**Values of band gap and electron affinity in single layers**

The table lists the band gap and electron affinity of 15 single layers, calculated with LAK in VASP 6.6.1. The crystal structures had been relaxed beforehand with rev-vdW-DF2.

| crystal | band gap (eV) | electron affinity (eV) |
|---|---|---|
| ZrSnS4 | 0.9 | 6.17 |
| ZrSe2 | 0.9 | 5.05 |
| BP | 1.2 | 4.15 |
| MoTe2 | 1.3 | 3.58 |
| SnSe | 1.3 | 2.96 |
| GeSe | 1.4 | 3.08 |
| PtSn3Se8 | 1.4 | 4.77 |
| Sc2Ge2S5 | 1.4 | 4.75 |
| Si3H | 1.5 | 3.43 |
| WSe2 | 1.8 | 3.39 |
| ScFeCl6 | 1.9 | 6.40 |
| WS2 | 2.1 | 3.84 |
| CdPSe3 | 2.2 | 3.87 |
| CrCl3 | 2.8 | 4.84 |
| SiC | 2.9 | 2.26 |

Band gap and electron affinity show no consistent trend with respect to each other here. Splitting the table into the 3 crystals that contain tin and the rest gives mean band gaps of 1.2 eV and 1.8 eV.